Here are 9 point defects in crystals that contain niobium, and for each one we've got the maximum shift of a host atom, defect formation energy and outward shift of the neighbours, computed with r2SCAN using GPAW.

| crystal | crystal structure | defect | max. shift of a host atom (Å) | defect formation energy (eV) | mean outward shift of neighbours (Å) |
|---|---|---|---|---|---|
| NbC | rock salt | C vacancy, cell of 31 atoms | 0.1 | -1.02 | 0.12 |
| Nb2AsC | P6_3/mmc | As-on-C antisite, cell of 32 atoms | 0.2 | 2.19 | 0.23 |
| Nb2AsP | Cm | Nb vacancy (site 4 of 4), cell of 23 atoms | 0.1 | 4.08 | -0.02 |
| NbB2 | P6/mmm | B vacancy, cell of 23 atoms | 0.0 | -0.80 | 0.00 |
| NbFeSb | half-Heusler | Sb-on-Nb antisite, cell of 24 atoms | 0.0 | 1.95 | 0.02 |
| NbH2 | fluorite | Nb vacancy, cell of 47 atoms | 0.0 | 1.42 | -0.02 |
| Nb3Te4 | P6_3/m | Te-on-Nb antisite, cell of 28 atoms | 0.4 | 3.61 | 0.17 |
| Nb3Al | Pm-3n | Nb vacancy, cell of 31 atoms | 0.2 | 1.95 | 0.02 |
| NbGe3 | Pm-3n | Ge-on-Nb antisite, cell of 32 atoms | 0.1 | 0.71 | 0.11 |

In most cases, a crystal with a larger outward shift of the neighbours also has a larger maximum shift of a host atom. The Sb-on-Nb antisite in NbFeSb and the Nb vacancy in Nb2AsP don't follow the trend. The outward shift of the neighbours of the Sb-on-Nb antisite in NbFeSb is 0.02 Å, that of the Nb vacancy in Nb2AsP -0.02 Å, yet the Sb-on-Nb antisite in NbFeSb has the smaller maximum shift of a host atom: 0.0 Å against 0.1 Å. There's a further exception with the Nb vacancy in Nb3Al and the C vacancy in NbC. The outward shift of the neighbours of the C vacancy in NbC (0.12 Å) is larger than that of the Nb vacancy in Nb3Al (0.02 Å), and yet the maximum shift of a host atom of the C vacancy in NbC, 0.1 Å, is smaller than that of the Nb vacancy in Nb3Al, 0.2 Å. The defect energies are for neutral defects, with atoms exchanged with the pure elements.